# Volume per atom and density across crystals with the zinc-blende structure

We ran PBEsol+D3(BJ) in VASP 6.6.1 on 19 crystals with the zinc-blende structure. What came out is the volume per atom and density you see in the table. The mean atomic mass isn't a calculated result. It follows straight from the formula.

<table>
<tr><th>crystal</th><th>mean atomic mass (u)</th><th>volume per atom (Å³)</th><th>density (g/cm³)</th></tr>
<tr><td>BN</td><td>12.4</td><td>5.8</td><td>3.55</td></tr>
<tr><td>SiC</td><td>20.0</td><td>10.2</td><td>3.27</td></tr>
<tr><td>AlN</td><td>20.5</td><td>10.3</td><td>3.30</td></tr>
<tr><td>GaN</td><td>41.9</td><td>11.2</td><td>6.23</td></tr>
<tr><td>BAs</td><td>42.9</td><td>13.3</td><td>5.34</td></tr>
<tr><td>HfN</td><td>96.2</td><td>14.1</td><td>11.33</td></tr>
<tr><td>GdO</td><td>86.6</td><td>18.2</td><td>7.90</td></tr>
<tr><td>ZnS</td><td>48.7</td><td>18.7</td><td>4.32</td></tr>
<tr><td>GaP</td><td>50.3</td><td>19.6</td><td>4.27</td></tr>
<tr><td>AlP</td><td>29.0</td><td>20.0</td><td>2.41</td></tr>
<tr><td>BeTe</td><td>68.3</td><td>21.2</td><td>5.34</td></tr>
<tr><td>MgS</td><td>28.2</td><td>21.9</td><td>2.14</td></tr>
<tr><td>GaAs</td><td>72.3</td><td>22.0</td><td>5.45</td></tr>
<tr><td>CdS</td><td>72.2</td><td>24.1</td><td>4.97</td></tr>
<tr><td>InP</td><td>72.9</td><td>24.7</td><td>4.90</td></tr>
<tr><td>CdSe</td><td>95.7</td><td>27.4</td><td>5.80</td></tr>
<tr><td>InAs</td><td>94.9</td><td>27.4</td><td>5.75</td></tr>
<tr><td>GaSb</td><td>95.7</td><td>27.6</td><td>5.76</td></tr>
<tr><td>CdTe</td><td>120.0</td><td>32.7</td><td>6.09</td></tr>
</table>

The density runs from 2.14 g/cm³ for MgS up to 11.33 g/cm³ for HfN. Put the density next to the mean atomic mass. Mostly, when one goes up, so does the other. But look at GaN and InP. GaN has the higher density, 6.23 g/cm³ against 4.90 g/cm³. Yet its mean atomic mass is lower: 41.9 u against 72.9 u. Why is InP less dense than GaN? Its atoms are heavier, after all. The answer is space. Each atom in InP takes 24.7 Å³, against 11.2 Å³ in GaN. Density is mean atomic mass over volume per atom. So the extra room wins. Take GaN 6.23 g/cm³, GaP 4.27 g/cm³, GaAs 5.45 g/cm³, GaSb 5.76 g/cm³. One element swaps for the next one down the group. The density has no steady trend.